## Densities in a set of crystals of space group P-4m2 that contain phosphorus

The table below lists densities for 8 crystals of space group P-4m2 that contain phosphorus, calculated with PBE in VASP. The mean atomic mass is fixed by the formula and is not an output of the calculations.

| crystal | density (g/cm³) | mean atomic mass (u) |
|---|---|---|
| GaIn3P4 | 4.471 | 67 |
| Ga4BiP3 | 5.104 | 73 |
| ReP2 | 7.981 | 83 |
| In2BiP | 5.951 | 117 |
| GaIn2P3 | 5.475 | 65 |
| Ga4AsP3 | 4.299 | 56 |
| Ga4SbP3 | 4.468 | 62 |
| Al2P3 | 2.897 | 29 |

There is a tendency for density and mean atomic mass to go up together, with some exceptions. The tendency does not hold for ReP2 and In2BiP. Although ReP2 has the higher density, 7.981 g/cm³ compared with 5.951 g/cm³, its mean atomic mass of 83 u is lower than the 117 u of In2BiP. One might expect In2BiP to be denser than ReP2, given its heavier atoms. It is less dense because its atoms take up more room: 32.8 Å³ per atom versus 17.2 Å³. With density being mean atomic mass over volume per atom, that is the full explanation. The density is highest for ReP2, with 7.981 g/cm³, and lowest for Al2P3, with 2.897 g/cm³.